Below are 8 crystals of three elements. Their formation energy and mean nearest-neighbour distance were calculated with vdW-DF-cx. The program was SIESTA 5.4.2.

| crystal | formation energy (eV/atom) | mean nearest-neighbour distance (Å) |
|---|---|---|
| TlMo6Te8 (R-3) | -0.17 | 2.76 |
| ZnGeN2 (P-6m2) | 0.51 | 1.89 |
| VAlBi (P3_112) | 0.24 | 2.81 |
| NiCuSn8 (C222) | -0.05 | 2.73 |
| CdHg4Te5 (I-4m2) | -0.16 | 2.84 |
| Ca2MgSe3 (Cc) | -1.65 | 2.68 |
| MgSnS2 (P4mm) | -0.83 | 2.59 |
| Sr3SeO2 (I4/mmm) | -2.55 | 2.57 |

Sort the crystals by mean nearest-neighbour distance. The formation energy then follows no clear trend. A similar mean nearest-neighbour distance does not mean a similar formation energy. MgSnS2 and Sr3SeO2 show this. Their mean nearest-neighbour distances are 2.59 Å and 2.57 Å, their formation energies -0.83 eV/atom and -2.55 eV/atom. The formation energy ranges from -2.55 eV/atom for Sr3SeO2 to 0.51 eV/atom for ZnGeN2.